**A table of net spin moment per atom, density, formation energy and volume per atom for crystals that contain palladium**

Using GPAW 26.7.0 with LDA, the net spin moment per atom, density, formation energy and volume per atom of 9 crystals that contain palladium were calculated, and they are listed in the following table.

| crystal | structure | net moment per atom (μB) | density (g/cm³) | formation energy (eV/atom) | volume per atom (Å³) |
|---|---|---|---|---|---|
| Mn4Zn3Pd | Im-3m | 0.00 | 8.6 | 0.2151 | 12.66 |
| Mn4Hg3Pd | Im-3m | 0.00 | 12.5 | 0.3746 | 15.36 |
| Mn4Ni3Pd | Im-3m | 0.00 | 8.9 | 0.2047 | 11.67 |
| ZnNiPd2 | Pmm2 | 0.07 | 10.9 | -0.1850 | 12.85 |
| CdNiPd2 | Pmm2 | 0.08 | 11.3 | -0.0750 | 14.06 |
| Ni2Pd | CdI2 type | 0.52 | 10.6 | 0.0925 | 11.63 |
| CoPd | NiAs type | 1.08 | 11.1 | 0.1306 | 12.41 |
| FePd | CsCl type | 1.65 | 10.3 | 0.1706 | 13.04 |
| Mn2AuPd | Heusler | 2.04 | 11.8 | 0.2253 | 14.59 |

The largest volume per atom belongs to Mn4Hg3Pd, at 15.36 Å³, while Ni2Pd has the smallest, at 11.63 Å³. As a tendency, the density increases with the volume per atom, so crystals with a larger volume per atom mostly show a higher density. Mn4Zn3Pd and Ni2Pd break the pattern. The volume per atom is 12.66 Å³ for Mn4Zn3Pd and 11.63 Å³ for Ni2Pd, yet the density of Mn4Zn3Pd, 8.6 g/cm³, is lower than the 10.6 g/cm³ of Ni2Pd. The density of a crystal follows from two quantities: the mean atomic mass and the volume per atom. Dividing the first, in u, by the second, in Å³, and multiplying by 1.6605 gives g/cm³.